Sheets that contain selenium compared by minimum direct gap, ionisation energy and electron affinity

Values for minimum direct gap, ionisation energy and electron affinity of 9 sheets that contain selenium come from PBE0@PBE calculations run in GPAW. The structures were relaxed with PBE beforehand.

| crystal | minimum direct gap (eV) | ionisation energy (eV) | electron affinity (eV) |
|---|---|---|---|
| Bi4Se3S3 | 2.461 | 6.90 | 4.781 |
| Bi4Se3O3 | 2.099 | 6.49 | 4.631 |
| InBiTe2Se | 1.434 | 5.97 | 4.548 |
| Bi2Sb2Te2SeS3 | 1.676 | 5.90 | 4.518 |
| Zr2Se3S | 2.144 | 6.53 | 4.411 |
| Bi2Sb4Te3Se6 | 2.001 | 6.11 | 4.410 |
| Sb4Te2Se3S | 1.663 | 5.68 | 4.287 |
| BiSbTe2Se | 2.004 | 5.79 | 4.100 |
| BiAsTe2Se | 1.903 | 5.60 | 4.073 |

Where the minimum direct gap is larger, the ionisation energy is mostly higher as well. BiAsTe2Se and InBiTe2Se go against this: BiAsTe2Se has the larger minimum direct gap (1.903 eV vs 1.434 eV), yet its ionisation energy is lower (5.60 eV vs 5.97 eV). The largest minimum direct gap belongs to Bi4Se3S3 (2.461 eV) and the smallest to InBiTe2Se (1.434 eV).